Mean nearest-neighbour distance, Poisson's ratio and transverse speed of sound for a set of crystals that contain germanium

Here are the mean nearest-neighbour distance, Poisson's ratio and transverse speed of sound I calculated for 7 crystals that contain germanium, using MACE-MPA-0 as implemented in MACE.

```
crystal,structure,mean nearest-neighbour distance (Å),Poisson's ratio,transverse speed of sound (km/s)
HfSi2GeO8,Pm,1.85,0.245,4.81
Sr2SiGeO6,Fm-3m,2.01,0.204,4.69
Na4GeO3,Cc,2.10,0.274,2.76
Si10GePb,Cm,2.39,0.285,3.26
Ru2SiGe,P2_1,2.43,0.252,3.31
PdWGe,P-62m,2.53,0.381,2.21
ZrTaSiGe,Pmmm,2.67,0.332,2.51
```

The mean nearest-neighbour distance and the transverse speed of sound broadly run against each other here, so that a larger mean nearest-neighbour distance usually comes with a lower transverse speed of sound. An example that does not follow the pattern is Ru2SiGe, whose mean nearest-neighbour distance of 2.43 Å exceeds the 2.10 Å of Na4GeO3, while the transverse speed of sound of Ru2SiGe (3.31 km/s) is higher than that of Na4GeO3 (2.76 km/s). The largest mean nearest-neighbour distance belongs to ZrTaSiGe and the smallest mean nearest-neighbour distance belongs to HfSi2GeO8, with values of 2.67 Å and 1.85 Å.